Here 12 copper vacancies are set out with their maximum shift of a host atom, defect formation energy and density of states near the Fermi level. None of these figures is measured: each was computed with r2SCAN in VASP 6.6.1.

| crystal | crystal structure | defect | max. shift of a host atom (Å) | defect formation energy (eV) | DOS within 0.4 eV of the Fermi level (states/eV per atom) |
|---|---|---|---|---|---|
| Al6Cu3Pt | P3m1 | Cu vacancy (site 2 of 3), cell of 29 atoms | 0.11 | 0.514 | 0.233 |
| AlCu | C2/m | Cu vacancy (site 2 of 3), cell of 29 atoms | 0.24 | 0.557 | 0.199 |
| Mg3CuO4 | Pm-3m | Cu vacancy, cell of 31 atoms | 0.18 | 0.679 | 0.156 |
| LaCu5 | P6/mmm | Cu vacancy (6-fold site), cell of 35 atoms | 0.18 | 0.685 | 0.602 |
| AlCu3 | Pmmm | Cu vacancy (next to 4 Al and 8 Cu), cell of 31 atoms | 0.07 | 0.769 | 0.278 |
| Al7Cu | C2/m | Cu vacancy, cell of 31 atoms | 0.04 | 0.775 | 0.355 |
| NaCu4S4 | P-3m1 | Cu vacancy (4-fold site), cell of 35 atoms | 0.07 | 0.928 | 0.305 |
| MgCu4Sn | F-43m | Cu vacancy, cell of 23 atoms | 0.04 | 1.134 | 0.276 |
| AlGaCu | half-Heusler | Cu vacancy, cell of 23 atoms | 0.09 | 1.267 | 0.291 |
| YCu5 | P6/mmm | Cu vacancy (8-fold site), cell of 35 atoms | 0.03 | 1.275 | 0.486 |
| AlCoCu | P3m1 | Cu vacancy, cell of 26 atoms | 0.03 | 1.319 | 0.518 |
| NiCu2 | Immm | Cu vacancy, cell of 26 atoms | 0.06 | 1.508 | 0.850 |

As a general tendency, where the maximum shift of a host atom is larger, the defect formation energy is lower. Compare the Cu vacancy in AlGaCu with the Cu vacancy in Al7Cu. The maximum shift of a host atom of the Cu vacancy in AlGaCu is larger (0.09 Å against 0.04 Å), while its defect formation energy is higher (1.267 eV against 0.775 eV). Comparing the Cu vacancy in NiCu2 with the Cu vacancy in YCu5 gives another exception. Although the Cu vacancy in NiCu2 has the larger maximum shift of a host atom, at 0.06 Å against 0.03 Å, its defect formation energy of 1.508 eV is higher than the 1.275 eV found for the Cu vacancy in YCu5.

All defects are taken as neutral, with energies referred to atoms exchanged with the pure elements.